# Crystals that contain iron and their maximum atomic spin moment, band gap on the k-point mesh and formation energy

We calculated the maximum atomic spin moment, band gap on the k-point mesh and formation energy of 8 crystals that contain iron. The method was PBE+U. The calculations ran in VASP 6.6.1. Zero stands for any gap under 0.1 eV.

\begin{tabular}{lrrrr}
\hline
crystal & structure & max. spin moment of an atom (μB) & gap on the k-point mesh (eV) & formation energy (eV/atom) \\
\hline
Rb2FeCoF6 & Fm-3m & 4.25 & 0.30 & -2.560 \\
CaFeReO6 & Pc & 4.30 & 1.25 & -2.260 \\
La4FeCuO8 & Cmmm & 4.14 & 0.00 & -2.990 \\
Sr2FeBiO6 & I4/mmm & 4.21 & 0.32 & -2.232 \\
GdFe4As2 & P4\_2/mnm & 6.97 & 0.00 & -0.412 \\
Mg2Fe2OF6 & Fd-3m & 3.78 & 3.01 & -2.832 \\
K2FeC2O6 & Fdd2 & 3.73 & 3.65 & -1.982 \\
Eu2FeC4 & Ibam & 6.67 & 0.00 & 0.081 \\
\hline
\end{tabular}

Split the table into two groups. The 5 crystals that contain oxygen have a mean band gap on the k-point mesh of 1.65 eV. The rest have a mean of 0.10 eV. Compare the band gap on the k-point mesh with the maximum atomic spin moment. Where the band gap on the k-point mesh is larger, the maximum atomic spin moment tends to be smaller. Compare CaFeReO6 with La4FeCuO8. CaFeReO6 has a band gap on the k-point mesh of 1.25 eV, La4FeCuO8 one of 0.00 eV. Still, CaFeReO6 has a larger maximum atomic spin moment, with 4.30 μB against 4.14 μB.